# Defect formation energy, outward shift of the neighbours and maximum shift of a host atom of carbon vacancies in crystals that contain carbon

Using MACE 0.3.16 and MACE-MPA-0, the defect formation energy, outward shift of the neighbours and maximum shift of a host atom were calculated for 9 carbon vacancies in crystals that contain carbon. The results are tabulated below.

```
crystal,crystal structure,defect,defect formation energy (eV),mean outward shift of neighbours (Å),max. shift of a host atom (Å)
Si3GeC2,Pmm2,"C vacancy (site 2 of 3), cell of 23 atoms",1.57,-0.05,0.21
Zr3NbC4,R-3m,"C vacancy (next to 3 Nb and 3 Zr), cell of 31 atoms",0.82,0.08,0.11
Si4SnC5,P3m1,"C vacancy (site 4 of 5), cell of 29 atoms",2.27,0.01,0.17
TiSiC2,P3m1,"C vacancy (site 2 of 6), cell of 35 atoms",0.80,-0.09,0.12
SiC,Cm,"C vacancy (next to 3 C), cell of 29 atoms",1.30,0.60,0.84
Al4C3,R-3m,"C vacancy (6-fold site), +1.5% biaxial strain in the (0001) plane, cell of 48 atoms",0.98,0.08,0.10
Zr2CN,R-3m,"C vacancy, cell of 27 atoms",1.77,0.09,0.09
Ti2CN,Amm2,"C vacancy (site 2 of 3), cell of 23 atoms",1.14,0.09,0.11
TaNb2C3,P2/m,"C vacancy (site 2 of 4), cell of 23 atoms",0.07,0.07,0.08
```

Comparing the outward shift of the neighbours with the defect formation energy across the table reveals no consistent pattern. The outward shifts of the neighbours range from −0.09 Å for the C vacancy in TiSiC2 to 0.60 Å for the C vacancy in SiC.

The energies listed are those of neutral defects, taking the pure elements as the source and sink of the exchanged atoms.